We list below the lattice parameter c, volume per atom and density of states near the Fermi level of 16 crystals of the NiAs type. None of these numbers is measured: all come from PBE calculations run in GPAW 26.7.0.

| crystal | c (Å) | volume per atom (Å³) | DOS within 0.2 eV of the Fermi level (states/eV per atom) |
|---|---|---|---|
| FeSe | 5.03 | 16.057 | 1.10 |
| MnAs | 5.51 | 16.077 | 0.68 |
| NiBi | 5.25 | 19.770 | 0.67 |
| VP | 6.27 | 13.466 | 0.65 |
| NiSb | 5.16 | 17.543 | 0.54 |
| MnBi | 5.74 | 23.002 | 0.49 |
| PtSb | 5.54 | 21.394 | 0.48 |
| PdSb | 5.69 | 21.123 | 0.48 |
| ZrTe | 7.91 | 23.929 | 0.39 |
| MoC | 5.71 | 10.482 | 0.39 |
| TiN | 5.13 | 9.604 | 0.37 |
| TaP | 6.74 | 15.867 | 0.36 |
| AlNi | 7.77 | 12.589 | 0.34 |
| HfSi | 6.66 | 20.192 | 0.33 |
| ZnTe | 6.68 | 24.042 | 0.28 |
| HfC | 5.77 | 13.362 | 0.23 |

The volume per atom is largest for ZnTe, at 24.042 Å³, and smallest for TiN, at 9.604 Å³. If we sort the crystals by lattice parameter c, their volume per atom follows no clear pattern. Along NiSb 17.543 Å³, PdSb 21.123 Å³, PtSb 21.394 Å³, where a single element moves down its group, the volume per atom increases steadily. The volumes here come from PBE, which usually makes them slightly larger than measured. The densities are then slightly too low.